Listed below are 15 films that contain selenium and their electron affinity, ionisation energy and band gap, each computed in CP2K 2026.2 with LDA. These calculations start from structures relaxed with a different method, r2SCAN.

```
crystal          crystal structure    film  electron affinity (eV)  ionisation energy (eV)  band gap (eV)
LaSeF(11-20)              P6_3/mmc   4.2 Å                   4.460                     6.2           1.74
Zn5SeS4(100)                  Imm2   3.8 Å                   3.312                     6.1           2.79
Cd2SeS(11-20)                 P3m1   8.4 Å                   4.486                     6.1           1.60
Mg3Se2S(11-20)                P3m1   6.2 Å                   3.511                     6.0           2.51
SnSeS(110)                    Imma  10.6 Å                   5.494                     6.0           0.48
Zn2CdSe3(11-20)               P3m1   4.1 Å                   3.710                     5.9           2.21
ZnCd2Se2S(100)               I-4m2   8.4 Å                   4.401                     5.8           1.41
Zn2CdSeS2(100)               I-4m2   5.9 Å                   4.077                     5.8           1.73
MnSeO3(100)                   Pnma  12.0 Å                   4.570                     5.5           0.93
Cd3SeS2(11-20)               P-3m1   3.9 Å                   4.543                     5.5           0.94
InAgSe2(11-20)                P3m1   6.4 Å                   4.834                     5.5           0.63
CdPbSeS(11-20)                 R3m   6.1 Å                   3.827                     5.2           1.38
CaSe(001)                rock salt   8.8 Å                   2.893                     5.1           2.17
Pb5Se2S3(11-20)               R-3m   4.2 Å                   3.525                     5.0           1.47
FeAsSe(010)                 P2_1/c   5.8 Å                   4.660                     4.8           0.15
```

The band gaps roughly run against the electron affinities, with the smaller band gaps found mostly among the crystals of larger electron affinity. A counterexample is LaSeF(11-20), whose electron affinity (4.460 eV) is larger than that of CdPbSeS(11-20) (3.827 eV) but whose band gap (1.74 eV) is larger than the value for CdPbSeS(11-20) (1.38 eV). The electron affinities range from 2.893 eV for CaSe(001) to 5.494 eV for SnSeS(110).